Here we summarize PBEsol calculations in VASP 6.6.1 of the distance to the site's neighbours, change in volume per atom, maximum atomic spin moment and maximum gap near the Fermi level for 11 point defects in crystals that contain magnesium.

<table>
<tr><th>crystal</th><th>crystal structure</th><th>defect</th><th>mean distance to neighbours (Å)</th><th>change in volume (%)</th><th>max. spin moment of an atom (μB)</th><th>max. gap near the Fermi level (eV)</th></tr>
<tr><td>Mg3Al2O6</td><td>R3m</td><td>Sb-doped, cell of 44 atoms</td><td>2.1992</td><td>2.8</td><td>0.20</td><td>1.707</td></tr>
<tr><td>MgAlInO4</td><td>R3m</td><td>Au-doped, cell of 28 atoms</td><td>2.1892</td><td>2.7</td><td>0.46</td><td>0.351</td></tr>
<tr><td>Mg2TiSiO6</td><td>R3</td><td>Ga-doped, cell of 40 atoms</td><td>1.9727</td><td>2.5</td><td>0.07</td><td>3.280</td></tr>
<tr><td>MgZnSi2O6</td><td>R3</td><td>Ag-doped, cell of 40 atoms</td><td>2.1190</td><td>1.9</td><td>0.42</td><td>3.308</td></tr>
<tr><td>Mg5SeS4</td><td>I-4m2</td><td>12.5% P</td><td>2.5251</td><td>1.3</td><td>0.29</td><td>2.311</td></tr>
<tr><td>MgF2</td><td>rutile</td><td>12.5% O, −2.4% biaxial strain in the (001) plane</td><td>2.0092</td><td>0.7</td><td>0.71</td><td>4.869</td></tr>
<tr><td>MgZn3O4</td><td>Pmc2_1</td><td>6.25% N</td><td>1.9762</td><td>0.4</td><td>0.41</td><td>0.947</td></tr>
<tr><td>MgZn2O3</td><td>P6_3mc</td><td>Ni-doped, cell of 36 atoms</td><td>1.9579</td><td>−0.2</td><td>1.53</td><td>0.622</td></tr>
<tr><td>Mg2ZnO3</td><td>P-3m1</td><td>Cu-doped, cell of 24 atoms</td><td>2.1339</td><td>−0.3</td><td>0.60</td><td>1.878</td></tr>
<tr><td>MgMn2O4</td><td>Fddd</td><td>Co-doped, cell of 28 atoms</td><td>1.9015</td><td>−1.9</td><td>3.48</td><td>0.226</td></tr>
<tr><td>Mg2SiGeN4</td><td>P2_1</td><td>B-doped, cell of 32 atoms</td><td>1.6083</td><td>−2.0</td><td>0.17</td><td>3.095</td></tr>
</table>

As a rule, the distance to the site's neighbours is larger where the change in volume per atom is larger, with some exceptions. One exception is Ga-doped Mg2TiSiO6, with a change in volume per atom of 2.5 % and a distance to the site's neighbours of 1.9727 Å, compared with Cu-doped Mg2ZnO3, with a change in volume per atom of −0.3 % and a distance to the site's neighbours of 2.1339 Å. Its change in volume per atom is larger, but its distance to the site's neighbours is smaller. In this table, Sb-doped Mg3Al2O6 has the largest change in volume per atom, at 2.8 %, and B-doped Mg2SiGeN4 the smallest, at −2.0 %.